# Results for crystals with the half-Heusler structure: lattice parameter a, density and minimum direct gap

For 10 crystals with the half-Heusler structure, I calculated the lattice parameter a, density and minimum direct gap with SCAN as implemented in VASP 6.6.1. The results are collected in the following table.

```
crystal  a (Å)  density (g/cm³)  minimum direct gap (eV)
LiZnN     4.86             4.99                      1.0
TiNiGe    5.59             6.80                      1.6
TiNiSn    5.88             7.38                      1.4
HfNiSi    5.72             9.43                      1.3
YPtSb     6.53             9.66                      0.2
ThNiSn    6.53             9.77                      0.5
ThPdSn    6.74             9.90                      0.7
ZrPtGe    6.12            10.38                      2.0
LuAuSn    6.54            11.65                      1.1
ThPtSn    6.75            11.81                      0.8
```

- As a rule, though with some exceptions, I find a higher density for crystals whose lattice parameter a is larger.
- This does not hold for YPtSb and ZrPtGe. Although the lattice parameter a of YPtSb is larger (6.53 Å compared with 6.12 Å), its density of 9.66 g/cm³ is lower than the 10.38 g/cm³ of ZrPtGe.
- For the series ThNiSn 9.77 g/cm³, ThPdSn 9.90 g/cm³, ThPtSn 11.81 g/cm³, in which a single element moves down its group, I find a density that increases at each step.